The following values of surface energy, electron affinity and ionisation energy for 8 films with (010) faces are calculated, not measured. The calculations used PBE as implemented in Quantum ESPRESSO.

| crystal | crystal structure | film | surface energy (J/m²) | electron affinity (eV) | ionisation energy (eV) |
|---|---|---|---|---|---|
| GeSnO4(010) | Pmn2_1 | 9.3 Å | 0.916 | 6.561 | 8.05 |
| Ga2InN3(010) | Imm2 | 5.0 Å | 1.613 | 4.787 | 5.81 |
| Si2GeN4(010) | P2_1/m | 6.0 Å | 2.314 | 4.603 | 6.16 |
| AlGa2As2N(010) | Imm2 | 7.7 Å | 0.463 | 4.247 | 4.41 |
| InSbTe3(010) | Cc | 12.2 Å | 0.134 | 4.214 | 5.08 |
| Ag2Te(010) | P2_1/c | 4.5 Å | 0.215 | 3.895 | 4.28 |
| Zn4TeSeS2(010) | Cm | 6.1 Å | 0.316 | 3.636 | 5.69 |
| YF3(010) | Pnma | 10.4 Å | 0.367 | 1.976 | 9.15 |

There is a broad tendency for the surface energy and the electron affinity to rise together, with some exceptions. YF3(010) does not follow this pattern: its surface energy is higher than that of InSbTe3(010) (0.367 J/m² against 0.134 J/m²), yet its electron affinity is smaller (1.976 eV against 4.214 eV). Averaged over the 3 crystals that contain nitrogen, the surface energy is 1.463 J/m², compared with 0.390 J/m² for the others.